For 6 crystals that contain arsenic, the transverse speed of sound, density and lattice thermal conductivity at 300 K were calculated with PET-MAD-S 1.6 using UPET, and the results are given below.

```json
[
  {"crystal": "CaCd2As2 (P-3m1)", "transverse speed of sound (km/s)": 2.30, "density (g/cm³)": 5.689, "lattice thermal conductivity at 300 K (W/(m K))": 2.4},
  {"crystal": "Ca3AsCl3 (Pm-3m)", "transverse speed of sound (km/s)": 3.25, "density (g/cm³)": 2.635, "lattice thermal conductivity at 300 K (W/(m K))": 3.7},
  {"crystal": "In5SbAsP3 (R3m)", "transverse speed of sound (km/s)": 2.25, "density (g/cm³)": 5.137, "lattice thermal conductivity at 300 K (W/(m K))": 11.7},
  {"crystal": "Si2As2O (Cmc2_1)", "transverse speed of sound (km/s)": 3.05, "density (g/cm³)": 3.622, "lattice thermal conductivity at 300 K (W/(m K))": 19.1},
  {"crystal": "Ga2InAsP2 (I-4m2)", "transverse speed of sound (km/s)": 2.87, "density (g/cm³)": 4.730, "lattice thermal conductivity at 300 K (W/(m K))": 30.0},
  {"crystal": "AlIn2AsP2 (P3m1)", "transverse speed of sound (km/s)": 2.70, "density (g/cm³)": 4.398, "lattice thermal conductivity at 300 K (W/(m K))": 32.6}
]
```

- The transverse speed of sound ranges from 2.25 km/s for In5SbAsP3 to 3.25 km/s for Ca3AsCl3.
- Where the transverse speed of sound is higher, the density is usually lower.
- Compare CaCd2As2 and In5SbAsP3: the transverse speed of sound is 2.30 km/s for CaCd2As2 and 2.25 km/s for In5SbAsP3, yet the density of CaCd2As2, 5.689 g/cm³, is higher than that of In5SbAsP3, 5.137 g/cm³.